# Ionisation energy, minimum direct gap and electron affinity for sheets that contain lithium

VASP 6.6.1 calculations with HSE06 gave the ionisation energy, minimum direct gap and electron affinity of the 7 sheets that contain lithium tabulated below. All calculations use structures relaxed earlier with PBE.

\begin{tabular}{lrrr}
\hline
crystal & ionisation energy (eV) & minimum direct gap (eV) & electron affinity (eV) \\
\hline
LiInCl4 & 9.060 & 4.93 & 4.2 \\
LiGaCl4 & 8.836 & 4.82 & 4.1 \\
LiScCl4 & 8.816 & 4.66 & 4.2 \\
LiAlCl4 & 8.607 & 6.09 & 2.6 \\
LiGaBr4 & 7.870 & 3.33 & 4.6 \\
LiAlBr4 & 7.689 & 4.41 & 3.3 \\
LiAlI4 & 6.681 & 2.82 & 4.1 \\
\hline
\end{tabular}

LiAlCl4 has the largest minimum direct gap in the table (6.09 eV), LiAlI4 the smallest minimum direct gap (2.82 eV). Where the ionisation energy is higher, the minimum direct gap is mostly larger as well. LiGaCl4 is an exception: its ionisation energy is higher than that of LiAlCl4 (8.836 eV against 8.607 eV), yet its minimum direct gap is smaller (4.82 eV against 6.09 eV). Crystals that contain chlorine (4 in the table) average 5.12 eV in minimum direct gap, the remaining ones 3.52 eV.